### Crystals of space group P6_3/mmc: minimum direct gap and volume per atom

Listed are 10 crystals of space group P6_3/mmc and their minimum direct gap and volume per atom. The calculations used PBE and were carried out in VASP. No calculation lies behind the mean atomic mass. It follows directly from the formula.

```
crystal    minimum direct gap (eV)  mean atomic mass (u)  volume per atom (Å³)
Sc2GaN3                       1.27                  33.6                  12.9
SrReH9                        3.69                  25.7                   9.3
K2CO3                         3.30                  23.0                  17.2
Mg2GaInO5                     2.09                  34.8                  12.1
CsNiI3                        0.80                 114.5                  39.6
Cs2Se                         1.84                 114.9                  43.8
Cs2Pt                         1.71                 153.6                  40.5
LaAlO3                        3.34                  42.8                  13.8
ScAgO2                        2.59                  46.2                  14.2
Li3Sb                         1.82                  35.6                  19.8
```

The volume per atom ranges from 9.3 Å³ for SrReH9 to 43.8 Å³ for Cs2Se. Crystals with a higher mean atomic mass tend to have a larger volume per atom as well. Compare Mg2GaInO5 with K2CO3. With 34.8 u against 23.0 u, Mg2GaInO5 has the higher mean atomic mass. Its volume per atom, however, is smaller, at 12.1 Å³ against 17.2 Å³. Likewise, ScAgO2 has a higher mean atomic mass than Li3Sb (46.2 u against 35.6 u), while its volume per atom is smaller (14.2 Å³ against 19.8 Å³). Taken as a group, the 3 crystals that contain caesium have a mean volume per atom of 41.3 Å³. The remaining crystals have a mean of 14.2 Å³.

PBE typically overestimates volumes slightly. As a result, the densities are slightly lower than measured.